We calculated the maximum atomic spin moment and maximum gap near the Fermi level of 10 point defects in crystals that contain magnesium with PBE+D3(BJ), using CP2K. The results are collected in the table. The crystal structures had been relaxed with PBEsol before these calculations.

| crystal | crystal structure | defect | max. spin moment of an atom (μB) | max. gap near the Fermi level (eV) |
|---|---|---|---|---|
| MgZnCdO3 | P3m1 | Cd vacancy (site 1 of 2), cell of 35 atoms | 0.00 | 0.994 |
| KMgF3 | cubic perovskite | K vacancy, cell of 34 atoms | 0.06 | 7.369 |
| MgZnSn2O6 | R3 | Zn-on-Sn antisite (site 2 of 2), cell of 40 atoms | 0.23 | 1.657 |
| Mg3ZnO4 | R-3m | Mg vacancy (site 1 of 2), cell of 31 atoms | 0.30 | 3.159 |
| Mg4Zn3O7 | Cm | Zn vacancy (site 3 of 3), cell of 27 atoms | 0.33 | 2.830 |
| Mg3NF3 | Pm-3m | N interstitial, cell of 29 atoms | 0.49 | 2.080 |
| MgZnSiO4 | Imma | Cu-doped, cell of 28 atoms | 0.73 | 1.036 |
| Mg3Al2O6 | R3m | 5.56% N | 0.85 | 1.976 |
| Mg2SiO4 | P-3m1 | 3.12% N | 0.85 | 2.997 |
| MgF2 | rutile | S-doped, cell of 24 atoms | 0.99 | 3.356 |

At the top of the range for maximum atomic spin moment was S-doped MgF2 with 0.99 μB. At the bottom was the Cd vacancy in MgZnCdO3 with 0.00 μB. The maximum gap near the Fermi level did not follow the maximum atomic spin moment in any clear way here. The mean maximum atomic spin moment was 0.32 μB among the 5 crystals that contain zinc and 0.65 μB among the rest.